**Films that contain silicon: minimum direct gap, surface energy and electron affinity**

The table lists the minimum direct gap, surface energy and electron affinity of 10 films that contain silicon. All values were calculated with PBE in GPAW.

\begin{tabular}{lrrrrr}
\hline
crystal & crystal structure & film & minimum direct gap (eV) & surface energy (J/m²) & electron affinity (eV) \\
\hline
HfSiO4(010) & Cmmm & 16.4 Å & 1.37 & 1.236 & 5.6 \\
ZnSiP2(110) & I-42d & 17.2 Å & 1.14 & 0.820 & 4.6 \\
MgSiAs2(110) & I-42d & 10.5 Å & 0.94 & 0.617 & 4.2 \\
SiO2(100) & rutile & 6.3 Å & 4.59 & 0.960 & 4.1 \\
ZnAg2SiSe4(100) & I-4 & 6.0 Å & 1.81 & 0.340 & 4.0 \\
ZrSiN2O(010) & Cc & 5.7 Å & 2.45 & 1.437 & 3.8 \\
MgSiN2(11-20) & P3m1 & 4.7 Å & 1.56 & 1.202 & 3.6 \\
K2SiPbTe4(010) & C2/m & 8.4 Å & 1.26 & -0.092 & 3.2 \\
CeFeSi(100) & P4/nmm & 4.0 Å & 0.20 & 1.310 & 3.1 \\
Lu2Si2O7(110) & C2/m & 5.3 Å & 3.48 & 1.032 & 2.8 \\
\hline
\end{tabular}

The surface energy ranges from -0.092 J/m² for K2SiPbTe4(010) to 1.437 J/m² for ZrSiN2O(010). In this table the electron affinity and the surface energy show no clear relation. For the 4 crystals that contain oxygen, the surface energy averages 1.166 J/m². The remaining crystals average 0.700 J/m².